**The Fermi velocity and density of states near the Fermi level of crystals that contain aluminium from calculation**

The calculations used PBEsol as implemented in FLEUR. They were carried out for 15 crystals that contain aluminium. The table gives the resulting Fermi velocity and density of states near the Fermi level. The geometries come from a prior relaxation with r2SCAN. Unlike the other columns, the mean atomic mass is fixed by the formula.

```
crystal                mean Fermi velocity (×10⁵ m/s)  mean atomic mass (u)  DOS within 0.2 eV of the Fermi level (states/eV per atom)
AlCoCu (half-Heusler)                             2.5                 49.82                                                      1.039
V2Al (I4/mmm)                                     2.8                 42.96                                                      0.915
Cr2Al (I4/mmm)                                    2.7                 43.66                                                      0.855
TiAlRu2 (P4/mmm)                                  3.9                 69.25                                                      0.645
AlRhRuW (P4mm)                                    5.1                103.70                                                      0.609
Al2CoRu (P4/mmm)                                  3.9                 53.49                                                      0.585
AlPt2Mo (Pmm2)                                    3.6                128.27                                                      0.570
MnAlFe2 (Heusler)                                 1.3                 48.40                                                      0.568
BaAlPb (P-6m2)                                    5.3                123.84                                                      0.559
NbAlRh2 (P4/mmm)                                  5.7                 81.43                                                      0.548
Al2In (CdI2 type)                                13.0                 56.26                                                      0.427
Al2Pt (P4/mmm)                                    8.0                 83.01                                                      0.415
AlAs (rock salt)                                  7.5                 50.95                                                      0.398
Al2Ir (I4/mmm)                                    5.4                 82.06                                                      0.337
AlCuPt2 (P4/mmm)                                  6.1                120.17                                                      0.186
```

The highest Fermi velocity in the table belongs to Al2In, with 13.0 ×10⁵ m/s. The lowest belongs to MnAlFe2, with 1.3 ×10⁵ m/s. The Fermi velocity and the density of states near the Fermi level tend to move in opposite directions. This holds for most entries. An exception appears with TiAlRu2 and MnAlFe2. With 3.9 ×10⁵ m/s, TiAlRu2 has the higher Fermi velocity, while MnAlFe2 has 1.3 ×10⁵ m/s. The density of states near the Fermi level of TiAlRu2, 0.645 states/eV per atom, is higher than the 0.568 states/eV per atom of MnAlFe2.